Listed are 7 films that contain oxygen with their ionisation energy and maximum atomic spin moment, as calculated with PBEsol in the unnamed plane-wave code.

| crystal | crystal structure | film | ionisation energy (eV) | max. spin moment of an atom (μB) |
|---|---|---|---|---|
| Ba2CuP2S2O6(001) | – | 13 Å, S at the surface | 6.433 | 0.5 |
| Ba2CuP2O8(001) | C2/m | 13.2 Å | 5.002 | 0.6 |
| Na2LiNi3O6(001) | P-1 | 6.2 Å | 3.439 | 0.7 |
| MgVO3(010) | Cmcm | 20.3 Å | 4.452 | 0.8 |
| NbVO4(010) | P2_1/c | 4.7 Å | 5.075 | 1.3 |
| TiNiO3(0001) | R-3 | 9.0 Å | 6.947 | 1.4 |
| Gd2SeO2(10-11) | P-3m1 | 12.0 Å | 1.946 | 6.8 |

The ionisation energy and the maximum atomic spin moment show no clear relation in this table. The maximum atomic spin moment is largest for Gd2SeO2(10-11), at 6.8 μB, and smallest for Ba2CuP2S2O6(001), at 0.5 μB.